For 11 crystals of three elements, the mean nearest-neighbour distance and maximum zone-centre phonon frequency without LO shift were calculated with SevenNet-l3i5 in SevenNet and are given in the table.

| crystal | structure | mean nearest-neighbour distance (Å) | max. phonon at Γ, no LO shift (cm⁻¹) |
|---|---|---|---|
| Tl2SnI6 | Fm-3m | 3.16 | 144.61 |
| Ta2OsMo | Heusler | 2.78 | 146.40 |
| In4Ni7Au | P2/m | 2.60 | 224.11 |
| TaNb3Se8 | P2/m | 2.60 | 257.48 |
| Al4CuPt | P4/mmm | 2.57 | 342.81 |
| Mn6FeNi | Pm-3 | 2.28 | 355.44 |
| CoMoSi4 | P4/mmm | 2.41 | 413.54 |
| V4CN3 | Pm-3m | 2.06 | 525.77 |
| ZrSO | P2_13 | 2.27 | 538.03 |
| Sc3In5N8 | P-4 | 2.14 | 588.92 |
| YTaO4 | Pmn2_1 | 1.95 | 932.48 |

The largest mean nearest-neighbour distance in the table belongs to Tl2SnI6, at 3.16 Å, and the smallest to YTaO4, at 1.95 Å. As a tendency, the mean nearest-neighbour distance and the maximum zone-centre phonon frequency without LO shift move in opposite directions. CoMoSi4 has a larger mean nearest-neighbour distance than Mn6FeNi, 2.41 Å against 2.28 Å. Its maximum zone-centre phonon frequency without LO shift is nevertheless higher, 413.54 cm⁻¹ against 355.44 cm⁻¹.